This memo covers 6 crystals that contain oxygen. Their minimum direct gap, Young's modulus and elastic constant C44 come from LDA calculations run in SIESTA 5.4.2 and are given in the table that follows.

| crystal | structure | minimum direct gap (eV) | Young's modulus (GPa) | C44 (GPa) |
|---|---|---|---|---|
| Ba4Bi2O | I4/mmm | 0.646 | 56.47 | 16.0 |
| Ba4Sb2O | I4/mmm | 0.663 | 60.21 | 17.1 |
| BaSnO2 | P4mm | 1.012 | 92.89 | 45.1 |
| Ba2TiPbO6 | Fm-3m | 1.488 | 239.80 | 89.9 |
| AlInO3 | R3m | 2.545 | 242.17 | 109.8 |
| YAgO2 | R-3m | 3.046 | 85.24 | 9.9 |

The table shows a positive tendency between Young's modulus and minimum direct gap. A higher Young's modulus mostly comes with a larger minimum direct gap. When Ba2TiPbO6 and YAgO2 are compared, the tendency is reversed: Ba2TiPbO6 has the higher Young's modulus, 239.80 GPa against 85.24 GPa, yet its minimum direct gap is smaller, 1.488 eV against 3.046 eV. The minimum direct gap spans a range from 0.646 eV for Ba4Bi2O up to 3.046 eV for YAgO2. With almost equal Young's modulus, 239.80 GPa for Ba2TiPbO6 and 242.17 GPa for AlInO3, the two crystals still differ clearly in minimum direct gap, at 1.488 eV and 2.545 eV.